Calculated band gap, mean nearest-neighbour distance and formation energy of crystals of space group Cm

The table lists band gap, mean nearest-neighbour distance and formation energy for 10 crystals of space group Cm. All values were calculated with PBE in VASP 6.6.1.

| crystal | band gap (eV) | mean nearest-neighbour distance (Å) | formation energy (eV/atom) |
|---|---|---|---|
| Ga5InSb3AsP2 | 0.00 | 2.51 | -0.221 |
| Nb2WCN2 | 0.00 | 2.21 | -0.762 |
| AlIn4BAs5P | 0.00 | 2.43 | -0.108 |
| AlGa2Sb3 | 0.00 | 2.69 | -0.150 |
| Al2In4Sb3P3 | 0.00 | 2.59 | -0.161 |
| Si4Sn5C3 | 0.00 | 2.10 | 0.506 |
| In6TeC3S2 | 0.00 | 2.33 | 0.325 |
| AlGa4Sb2As2P | 0.18 | 2.49 | -0.277 |
| HfGeSn2As4 | 0.25 | 2.54 | -0.011 |
| Rb6AlGaO6 | 2.44 | 2.25 | -1.726 |

Of all crystals listed, AlGa2Sb3 has the largest mean nearest-neighbour distance (2.69 Å) and Si4Sn5C3 the smallest (2.10 Å). No clear link between the mean nearest-neighbour distance and the band gap is seen here.

The band gaps here come from PBE. They are usually smaller than measured values.